Computed surface energy, ionisation energy and minimum direct gap across films with (110) faces that contain arsenic

For 16 films with (110) faces that contain arsenic, the table gives surface energy, ionisation energy and minimum direct gap. The values come from PBEsol calculations that I run in Quantum ESPRESSO 7.5.

| crystal | crystal structure | film | surface energy (J/m²) | ionisation energy (eV) | minimum direct gap (eV) |
|---|---|---|---|---|---|
| Ga3AsP2(110) | Cmc2_1 | 3.8 Å | 0.6 | 5.70 | 2.090 |
| In3As2P(110) | C222_1 | 11.4 Å | 0.8 | 4.95 | 1.046 |
| CdSnAs2(110) | I-42d | 8.6 Å | 0.5 | 4.94 | 0.738 |
| BAs(110) | zinc blende | 8.5 Å | 1.7 | 5.20 | 1.255 |
| GaAs(110) | zinc blende | 16.1 Å | 0.7 | 4.89 | 0.814 |
| In2AsP(110) | I-42d | 6.3 Å | 0.7 | 5.04 | 0.817 |
| Mg2As2O7(110) | C2/m | 5.1 Å | 0.7 | 7.66 | 3.327 |
| ScAsO4(110) | I4_1/amd | 4.8 Å | 0.8 | 7.87 | 3.258 |
| Ga2InAs3(110) | Cmc2_1 | 8.0 Å | 0.5 | 5.12 | 1.296 |
| InAs(110) | zinc blende | 17.2 Å | 0.6 | 4.83 | 0.388 |
| Ga2AsN(110) | C2/m | 3.4 Å | 0.7 | 4.62 | 0.374 |
| Cd2As2O7(110) | C2/m | 5.5 Å | 0.6 | 7.50 | 2.205 |
| LiAsSe2(110) | C2/m | 16.2 Å | 0.2 | 5.04 | 0.264 |
| GaB2As3(110) | Cmc2_1 | 16.1 Å | 0.9 | 4.72 | 1.197 |
| Na2Mg2SbAs(110) | Pmma | 6.7 Å | 0.6 | 4.28 | 0.679 |
| Al2AsP(110) | Pmn2_1 | 10.2 Å | 0.8 | 5.52 | 1.697 |

Of all the crystals here, Mg2As2O7(110) comes out with the largest minimum direct gap (3.327 eV), while LiAsSe2(110) has the smallest (0.264 eV). The ionisation energy and the minimum direct gap mostly go together. A higher ionisation energy usually comes with a larger minimum direct gap. LiAsSe2(110) and GaB2As3(110) go against this: LiAsSe2(110) has the higher ionisation energy (5.04 eV against 4.72 eV), yet its minimum direct gap is smaller, 0.264 eV against 1.197 eV. Averaged over the crystals that contain oxygen, 3 in all, the minimum direct gap is 2.930 eV. For the rest it is 0.973 eV.